Scope: 16 crystals of three elements. Quantities: density of states near the Fermi level and volume per atom. Method: PBEsol, run in VASP 6.6.1. Mean atomic mass is derived from the formula, not from the calculations.

```
crystal            DOS within 0.2 eV of the Fermi level (states/eV per atom)  mean atomic mass (u)  volume per atom (Å³)
TaWAs4 (Cmmm)                                                          0.467                110.75                 16.07
Zn2HgSe3 (Immm)                                                        0.382                 94.71                 19.99
TaInS2 (P-6m2)                                                         0.315                 89.97                 20.28
TaNb2Ge6 (C222)                                                        0.395                 89.17                 15.85
Ta3Nb2C5 (R-3m)                                                        0.328                 78.87                 10.98
MoSbN (P4/nmm)                                                         0.283                 77.24                 16.62
Li2TlSe2 (I4/mmm)                                                      0.493                 75.24                 21.17
TaVSi2 (Pmm2)                                                          0.511                 72.02                 14.28
CaZn4Cu (Cmmm)                                                         0.421                 60.86                 16.31
Zr5C2O3 (R-3m)                                                         0.408                 52.81                 12.19
TiSiGe (C2/c)                                                          0.363                 49.53                 14.64
Si3Sn2C3 (Cm)                                                          0.175                 44.71                 15.15
Al4NiRu (I4/mmm)                                                       0.467                 44.62                 15.85
Ca3GeN (Pm-3m)                                                         0.743                 41.37                 21.59
ScTiO3 (R-3c)                                                          0.451                 28.16                 10.68
RbAl3C5 (Amm2)                                                         0.249                 25.16                 21.14
```

The data give no clear link between the density of states near the Fermi level and the volume per atom.